Calculated volume per atom, density of states near the Fermi level and density across crystals of two elements

We compute the volume per atom, density of states near the Fermi level and density of 9 crystals of two elements with r2SCAN, using the unnamed code, and collect the results in the table. We derive the mean atomic mass from the formula, not from the calculations.

| crystal | volume per atom (Å³) | DOS within 0.2 eV of the Fermi level (states/eV per atom) | density (g/cm³) | mean atomic mass (u) |
|---|---|---|---|---|
| SrHg (CsCl type) | 31.222 | 0.64 | 7.66 | 144 |
| TaW (P2/m) | 16.807 | 0.73 | 18.02 | 182 |
| NbMo (P2_1/m) | 16.675 | 0.61 | 9.40 | 94 |
| TiAl (I4_1/amd) | 16.221 | 0.48 | 3.83 | 37 |
| Zn2Al7 (P-31m) | 15.708 | 0.33 | 3.75 | 36 |
| AgRh3 (P4/mmm) | 14.586 | 0.98 | 11.86 | 104 |
| Nb2N (P-31m) | 13.466 | 0.37 | 8.21 | 67 |
| AlNi (WC type) | 12.175 | 0.36 | 5.84 | 43 |
| MgB2 (P6/mmm) | 9.549 | 0.22 | 2.66 | 15 |

The density of states near the Fermi level reaches its maximum for AgRh3 (0.98 states/eV per atom) and its minimum for MgB2 (0.22 states/eV per atom). Crystals with a higher density of states near the Fermi level mostly have a higher mean atomic mass as well. One exception involves TiAl and Nb2N. The density of states near the Fermi level of TiAl is higher (0.48 states/eV per atom against 0.37 states/eV per atom), but its mean atomic mass is lower (37 u against 67 u).